Table of elastic constant C13, shear modulus and longitudinal speed of sound for crystals of three elements

For 11 crystals of three elements, PBEsol calculations in the unnamed plane-wave code yield the elastic constant C13, shear modulus and longitudinal speed of sound shown in the table. The formula alone sets the mean atomic mass, so this column is not a calculated result.

| crystal | structure | C13 (GPa) | mean atomic mass (u) | shear modulus (GPa) | longitudinal speed of sound (km/s) |
|---|---|---|---|---|---|
| RbClO3 | R3m | 11.45 | 34 | 8.64 | 2.85 |
| AlIn4Sb5 | R3m | 25.44 | 110 | 21.78 | 3.68 |
| BaAgAs | P6_3/mmc | 28.91 | 107 | 32.72 | 3.80 |
| LiGaSe2 | I-42d | 34.09 | 59 | 17.07 | 3.81 |
| Zr6ZnSb2 | P-62m | 82.71 | 95 | 64.92 | 5.27 |
| HfCdN2 | P3m1 | 101.90 | 80 | 61.96 | 5.16 |
| ZrRuN2 | P4/mmm | 139.23 | 55 | 84.00 | 6.88 |
| AlCu2Mo | P4/mmm | 158.74 | 63 | 83.05 | 6.04 |
| NbGaCo2 | P4/mmm | 171.81 | 70 | 90.73 | 6.02 |
| Mo2GeC | P-6m2 | 181.25 | 69 | 152.14 | 7.18 |
| Co3Ni2Pt | I4_1/amd | 196.47 | 82 | 116.17 | 5.74 |

At 196.47 GPa, the elastic constant C13 of Co3Ni2Pt is the highest in the set. RbClO3 has the lowest, 11.45 GPa. The elastic constant C13 and the shear modulus mostly increase together across the table. Compare LiGaSe2 and AlIn4Sb5. The elastic constant C13 of LiGaSe2 is higher, 34.09 GPa against 25.44 GPa, yet its shear modulus of 17.07 GPa is lower than the 21.78 GPa of AlIn4Sb5.